**Calculated densities of states near the Fermi level of crystals of three elements**

I calculated the densities of states near the Fermi level of 12 crystals of three elements with TASK, using VASP 6.6.1, and put the results in the table below. I took the crystal structures from an earlier relaxation with r2SCAN and did not relax them again. The mean atomic mass column comes straight from the chemical formula, not from the calculations.

| crystal | structure | mean atomic mass (u) | DOS within 0.2 eV of the Fermi level (states/eV per atom) |
|---|---|---|---|
| CdSiN2 | R-3m | 42.1 | 0.10 |
| Co3NiSi4 | R3 | 43.5 | 0.36 |
| Co3PdSi4 | R3 | 49.4 | 0.40 |
| SiSnP2 | I-42d | 52.2 | 0.08 |
| ScNiGe | P-62m | 58.8 | 0.54 |
| ScRhGe | P-62m | 73.5 | 0.33 |
| Cd3HgO4 | Pm-3m | 75.2 | 0.09 |
| Cd3SiO | Imma | 76.3 | 0.11 |
| NiPdGe2 | P2_1/m | 77.6 | 0.31 |
| TaSiP | P4/nmm | 80.0 | 0.20 |
| Ta3VC4 | Pm-3m | 80.2 | 0.42 |
| TaSiAs | P4/nmm | 94.7 | 0.22 |

For these entries the mean atomic mass and the density of states near the Fermi level look unrelated, at least without a clear trend one way or the other.